# Volume per atom and band gap in crystals that contain oxygen, computed values

The table lists volume per atom and band gap for 16 crystals that contain oxygen, all calculated at the LDA level with the unnamed plane-wave code.

| crystal | volume per atom (Å³) | band gap (eV) |
|---|---|---|
| SiO2 (Pbcn) | 7.5 | 6.1 |
| IrO2 (rutile) | 10.3 | 0.0 |
| CO2 (Pnnm) | 8.2 | 0.7 |
| Al2O3 (Pnnm) | 13.1 | 3.5 |
| ZnO2 (Pa-3) | 9.2 | 2.3 |
| MgO (P6_3/mmc) | 10.7 | 3.5 |
| CoO (R-3m) | 8.4 | 0.0 |
| Al2O3 (Cmcm) | 7.9 | 4.9 |
| LiNbO3 (R3c) | 10.2 | 3.5 |
| MgO (wurtzite) | 11.4 | 3.5 |
| CO2 (Pa-3) | 12.3 | 6.8 |
| BiClO (P4/nmm) | 17.7 | 2.6 |
| La2O3 (P-3m1) | 15.8 | 3.8 |
| MgO2 (I4/mcm) | 8.3 | 3.0 |
| CuO (Cccm) | 10.3 | 0.0 |
| SrTeO (I4mm) | 32.5 | 0.9 |

Plotted against each other, band gap and volume per atom show no clear pattern for these crystals.